## Results for films with (110) faces: surface energy and mean nearest-neighbour distance

Listed below are 21 films with (110) faces with their surface energy and mean nearest-neighbour distance, as obtained from MACE-MPA-0+D3(BJ) calculations in MACE 0.3.16.

```
crystal         crystal structure    film  surface energy (J/m²)  mean nearest-neighbour distance (Å)
CsTlICl(110)                 P4mm  17.1 Å                   0.17                                 3.19
YPtBi(110)           half-Heusler   7.2 Å                   1.38                                 2.84
Na2S(110)            antifluorite  11.3 Å                   0.64                                 2.77
YNiBi(110)           half-Heusler   6.8 Å                   1.43                                 2.73
HgS(110)              zinc blende  22.9 Å                   0.35                                 2.54
MgSe(110)             zinc blende  12.6 Å                   0.65                                 2.53
TaAs(110)                  I4_1md   7.3 Å                   2.41                                 2.53
CsLi2Cl3(110)                Cmcm   7.3 Å                   0.23                                 2.50
NbAlFe2(110)              Heusler   8.4 Å                   2.68                                 2.50
NbFeSb(110)          half-Heusler   4.2 Å                   2.28                                 2.47
Ga2GeS(110)                 I-42d   7.9 Å                   0.70                                 2.39
AlP(110)              zinc blende   7.7 Å                   1.09                                 2.32
NbN(110)                   I4_1md   9.3 Å                   3.32                                 2.17
MgZnO2(110)                P4/mmm   8.5 Å                   1.10                                 2.12
ScAlN2(110)                P4/mmm  12.9 Å                   1.52                                 2.09
SnO2(110)                  rutile  10.1 Å                   1.44                                 2.04
Ba2LiReO6(110)              Fm-3m   5.7 Å                   0.91                                 2.04
GeSnO4(110)                I4_1md   9.4 Å                   1.26                                 1.91
TiO2(110)                P4_2/mnm   6.4 Å                   0.62                                 1.86
HfSiO4(110)              I4_1/amd   9.3 Å                   1.57                                 1.72
SiO2(110)                  C222_1   4.3 Å                   0.69                                 1.63
```

In this table, the surface energy does not follow the mean nearest-neighbour distance in any clear way. Of all entries, CsTlICl(110) has the largest mean nearest-neighbour distance, at 3.19 Å, and SiO2(110) the smallest, at 1.63 Å. The mean nearest-neighbour distance of HgS(110) is 2.54 Å and that of TaAs(110) is 2.53 Å, so the two are close in this respect. Their surface energy, however, is 0.35 J/m² and 2.41 J/m² respectively.